The table lists the density and lattice parameter a of 6 crystals of space group P4/mmm that contain silver, calculated at the PBE+D3(BJ) level with VASP. The mean atomic mass is not a computed quantity but follows directly from the chemical formula.

```
crystal  density (g/cm³)  mean atomic mass (u)   a (Å)
AlAgO2             5.685                    42  3.6299
CuAgF2             6.394                    52  3.3922
GaAgO2             6.746                    52  3.8007
AgSe3              6.653                    86  2.7790
InAg               9.199                   111  3.0884
AgSn               8.850                   113  3.1643
```

The mean atomic mass generally runs counter to the lattice parameter a, being lower in crystals whose lattice parameter a is larger. One departure from the trend concerns AgSn and AgSe3: the lattice parameter a of AgSn is larger (3.1643 Å versus 2.7790 Å), yet its mean atomic mass (113 u) is higher than that of AgSe3 (86 u). Of all entries, GaAgO2 shows the largest lattice parameter a, 3.8007 Å, whereas the lattice parameter a of AgSe3, 2.7790 Å, is the smallest.